This table gathers calculated values of surface energy and mean nearest-neighbour distance for 11 films that contain zinc. The calculations used MACE-MPA-0 and were run in MACE.

| crystal | crystal structure | film | surface energy (J/m²) | mean nearest-neighbour distance (Å) |
|---|---|---|---|---|
| ZrHfZn2(110) | P4mm | 6.5 Å | 1.36 | 2.7988 |
| ZnCdSeS(11-20) | P3m1 | 6.1 Å | 0.22 | 2.4132 |
| Mg3ZnS4(11-20) | P-6m2 | 10.6 Å | 0.52 | 2.4095 |
| Mg4ZnO5(100) | C2/m | 8.6 Å | 2.62 | 1.9938 |
| Zn2CdSe3(010) | Imm2 | 6.2 Å | 0.33 | 2.4745 |
| Zn2BeS3(11-20) | P3m1 | 5.5 Å | 0.46 | 2.1815 |
| Zn2AlNi3(101) | P4/mmm | 5.3 Å | 1.84 | 2.4291 |
| Mg3Zn2O5(010) | Immm | 4.3 Å | 0.71 | 2.1300 |
| ZnGeN2(010) | Pna2_1 | 16.0 Å | 1.58 | 1.9005 |
| Mg2Zn(001) | C2/m | 14.2 Å | 0.68 | 2.8001 |
| ZnGaCuIr(100) | I-4m2 | 5.7 Å | 1.27 | 2.5837 |

Across these crystals, the surface energy gives little guide to the mean nearest-neighbour distance. The mean nearest-neighbour distance ranges from 1.9005 Å for ZnGeN2(010) to 2.8001 Å for Mg2Zn(001).